### Films with (110) faces: electron affinity, band gap and ionisation energy

rSCAN calculations in GPAW give the electron affinity, band gap and ionisation energy of the 8 films with (110) faces listed here. All structures had first been relaxed, using PBEsol.

| crystal | crystal structure | film | electron affinity (eV) | band gap (eV) | ionisation energy (eV) |
|---|---|---|---|---|---|
| ZnSnAs2(110) | I-42d | 6.2 Å | 4.996 | 0.15 | 5.143 |
| AlP(110) | zinc blende | 5.8 Å | 5.257 | 0.59 | 5.844 |
| Ge(110) | diamond | 8.0 Å, H-capped | 3.436 | 1.21 | 4.651 |
| GaCuSe2(110) | I-42d | 7.9 Å | 3.986 | 1.39 | 5.373 |
| GaP(110) | zinc blende | 9.6 Å | 4.438 | 1.22 | 5.657 |
| LiCl(110) | rock salt | 9.0 Å | 1.271 | 5.71 | 6.982 |
| LiH(110) | rock salt | 7.0 Å | 1.025 | 3.37 | 4.393 |
| SiGe(110) | zinc blende | 3.9 Å, H-capped | 2.771 | 2.43 | 5.196 |

At 5.71 eV, the band gap of LiCl(110) is the largest in the table. At 0.15 eV, that of ZnSnAs2(110) is the smallest. As a rule, where the band gap is larger, the electron affinity is smaller. One exception is AlP(110). Its band gap is larger than that of ZnSnAs2(110), 0.59 eV against 0.15 eV, but its electron affinity is larger, 5.257 eV against 4.996 eV.